Table of Fermi velocity and density of states near the Fermi level for crystals of space group R-3m

Below are calculated Fermi velocity and density of states near the Fermi level for 9 crystals of space group R-3m. Method: revPBE, program: Elk. All structures come from an earlier relaxation with PBEsol. The mean atomic mass column isn't a calculated result. It follows directly from the formula.

```
crystal	mean Fermi velocity (×10⁵ m/s)	DOS within 0.2 eV of the Fermi level (states/eV per atom)	mean atomic mass (u)
AgSn	12.54	0.3	113.3
InAg	11.84	0.4	111.3
AlAg	9.23	0.3	67.4
AuPt	6.44	0.6	196.0
AuPd	5.22	0.6	151.7
InAgSe2	4.43	0.3	95.2
HfTi	3.77	1.6	113.2
CoRh	3.60	1.5	80.9
CoAg	3.56	1.0	83.4
```

The Fermi velocity runs from 3.56 ×10⁵ m/s for CoAg up to 12.54 ×10⁵ m/s for AgSn. There is a rough inverse trend. A higher density of states near the Fermi level usually comes with a lower Fermi velocity. InAg and InAgSe2 go against this. InAg has the higher density of states near the Fermi level of the two (0.4 states/eV per atom against 0.3 states/eV per atom), yet its Fermi velocity is higher: 11.84 ×10⁵ m/s against 4.43 ×10⁵ m/s.